For 13 crystals of space group Fm-3m, the volume per atom and density were calculated at the PET-OMAD-S+D3(BJ) level using UPET 0.3.1. The results are collected in the following table. The mean atomic mass follows from the formula alone and is not computed.

```
crystal     volume per atom (Å³)  density (g/cm³)  mean atomic mass (u)
Na2LuAgI6                   38.0             4.76                109.02
Ba2MgWO6                    12.9             7.45                 57.88
Cs2AgSbCl6                  28.4             4.14                 70.81
BaSrHf2O6                   13.8             8.15                 67.79
Ba2YTaO6                    14.6             7.27                 64.05
Sr2ZnWO6                    12.2             7.08                 52.05
Ba2ZrTiO6                   13.3             6.38                 50.97
Rb2LuAgI6                   38.5             5.24                121.52
Ba2ZnMoO6                   12.9             6.86                 53.20
Ba2LuTaO6                   14.2             8.47                 72.66
K2LuAgI6                    38.4             4.86                112.24
Cs2LuAgI6                   38.8             5.61                131.01
Cs2NaInCl6                  27.5             3.72                 61.63
```

Crystals with a higher mean atomic mass tend to have a larger volume per atom as well. Compare BaSrHf2O6 and Cs2NaInCl6: the mean atomic mass is 67.79 u for BaSrHf2O6 and 61.63 u for Cs2NaInCl6, so BaSrHf2O6 has the higher mean atomic mass. Its volume per atom, however, is smaller: 13.8 Å³ against 27.5 Å³.